Calculated defect formation energy and density of states near the Fermi level are tabulated for 9 calcium vacancies. Calculations were done with PBE in GPAW.

```
crystal     crystal structure                                                      defect  defect formation energy (eV)  DOS within 0.4 eV of the Fermi level (states/eV per atom)
CaGa2                P6_3/mmc                                Ca vacancy, cell of 23 atoms                           0.5                                                        0.3
Ca2Si3C                   R32  Ca vacancy (next to 4 C, 6 Ca and 10 Si), cell of 23 atoms                           1.3                                                        0.3
CaZrIn3Sn3               P4mm                                Ca vacancy, cell of 31 atoms                           1.6                                                        0.5
CaAg                     Cmcm                                Ca vacancy, cell of 23 atoms                           1.9                                                        0.5
CaRuN2                    R3m                                Ca vacancy, cell of 27 atoms                           2.2                                                        0.6
CaMnSi                 P4/nmm                                Ca vacancy, cell of 23 atoms                           2.4                                                        0.8
CaZn2Sb2                P-3m1                                Ca vacancy, cell of 29 atoms                           2.8                                                        0.2
CaCu2O3                  Pmmn                                Ca vacancy, cell of 23 atoms                           6.8                                                        0.4
SrCaCu2O4              P4/mmm                                Ca vacancy, cell of 31 atoms                           7.2                                                        0.4
```

The Ca vacancy in SrCaCu2O4 has the highest defect formation energy in the table, at 7.2 eV. The Ca vacancy in CaGa2 has the lowest, at 0.5 eV. The density of states near the Fermi level and the defect formation energy appear unrelated here.

All defects are taken as neutral, with energies referred to exchange of atoms with the pure elements.